Calculated shear modulus and Debye temperature for crystals of four elements

The table below lists shear modulus and Debye temperature for 12 crystals of four elements. All values are calculated, using HISS in the unnamed code.

| crystal | structure | shear modulus (GPa) | elastic Debye temperature (K) |
|---|---|---|---|
| Sr2NiCuSb2 | P-6m2 | 29 | 250.3 |
| Al2Cu2SeS3 | C2 | 37 | 382.9 |
| NiCuPd4Sn2 | Pmmm | 53 | 300.1 |
| ZrTa2SiC4 | P3m1 | 71 | 413.2 |
| HfTa2SiC4 | P3m1 | 76 | 397.7 |
| Ti4Ni3PtGe4 | P-43m | 91 | 459.3 |
| Nb3V3CoRh | R3 | 102 | 473.3 |
| TiZn2GeO6 | R3 | 114 | 683.0 |
| HfVSn2O8 | Immm | 115 | 590.7 |
| ZrMnIrGe | F-43m | 118 | 432.2 |
| HfMnIrGe | F-43m | 127 | 405.4 |
| SrCaGe2O6 | Pmma | 144 | 747.2 |

SrCaGe2O6 has the highest shear modulus, at 144 GPa. Sr2NiCuSb2 has the lowest, at 29 GPa. Crystals with a higher Debye temperature mostly have a higher shear modulus as well. It's a tendency, not a rule. HfMnIrGe and Nb3V3CoRh are a counterexample. With 473.3 K against 405.4 K, Nb3V3CoRh has the higher Debye temperature. But its shear modulus is lower: 102 GPa, against 127 GPa for HfMnIrGe. One caveat: some of these crystals exist only on paper. Whether all of them can be made is not shown by these calculations.